**Maximum atomic spin moment and degree of spin polarisation near the Fermi level across crystals that contain gadolinium**

For 6 crystals that contain gadolinium we now have maximum atomic spin moment and degree of spin polarisation near the Fermi level, calculated at the PBEsol+U level in ABINIT 10.8.3. They are all in the table. The structures used here were relaxed with PBEsol first.

| crystal | structure | max. spin moment of an atom (μB) | degree of spin polarisation (%) |
|---|---|---|---|
| GdRu2Si2 | I4/mmm | 7.07 | 6.8 |
| GdN | rock salt | 7.03 | 89.8 |
| GdAg | CsCl type | 7.20 | 27.9 |
| GdOs2Si2 | I4/mmm | 7.06 | 8.4 |
| LiGdAg2 | P4/mmm | 7.21 | 14.7 |
| GdCd | CsCl type | 7.24 | 69.9 |

GdN comes out with the highest degree of spin polarisation near the Fermi level, 89.8 %. The lowest degree of spin polarisation near the Fermi level belongs to GdRu2Si2, at 6.8 %. There is no obvious pattern linking degree of spin polarisation near the Fermi level to maximum atomic spin moment among these crystals.